Calculated elastic constant C12, elastic constant C13 and elastic constant C44 of crystals of space group R3m that contain tin

In the table, 12 crystals of space group R3m that contain tin are listed together with their elastic constant C12, elastic constant C13 and elastic constant C44, obtained from PET-OMat-S calculations performed in UPET. No calculation is involved in the mean atomic mass, which is determined by the formula. The calculations do not establish that every crystal listed can be made. Some of them are purely hypothetical.

```
crystal,mean atomic mass (u),C12 (GPa),C13 (GPa),C44 (GPa)
Sn4Se3S5,72.67,21,15.38,22.70
CdSnTeSe,109.42,30,17.69,2.62
Ge4SnTe4S,95.17,22,21.02,22.87
MgSnTeC,70.66,32,25.56,14.73
Ge7Sn3,86.45,27,26.01,24.94
Si2Sn3,82.46,27,26.85,22.61
Si4GeSn5,77.85,28,29.75,24.47
Mg2ZnNiSn2,68.35,40,37.65,27.44
Zn5AlAgSn,72.56,63,41.71,0.85
AuSnTeSe,130.56,49,44.31,12.44
In3Pd3Sn2,112.64,76,48.05,11.96
NiSnAs2,81.81,57,49.50,11.54
```

Of the crystals listed, In3Pd3Sn2 has the highest elastic constant C12, 76 GPa, and Sn4Se3S5 has the lowest elastic constant C12, 21 GPa. A broad positive relation between elastic constant C13 and elastic constant C12 is observed: a higher elastic constant C13 mostly goes with a higher elastic constant C12.

Compare Ge7Sn3 and CdSnTeSe: the elastic constant C13 is higher for Ge7Sn3 (26.01 GPa against 17.69 GPa), whereas the elastic constant C12 of Ge7Sn3 is lower (27 GPa against 30 GPa). This does not follow the tendency. Similarly, the results for Si2Sn3 and MgSnTeC do not fit the tendency. With 26.85 GPa and 25.56 GPa, respectively, the elastic constant C13 is higher for Si2Sn3, but the elastic constant C12 of Si2Sn3, 27 GPa, is lower than that of MgSnTeC, 32 GPa.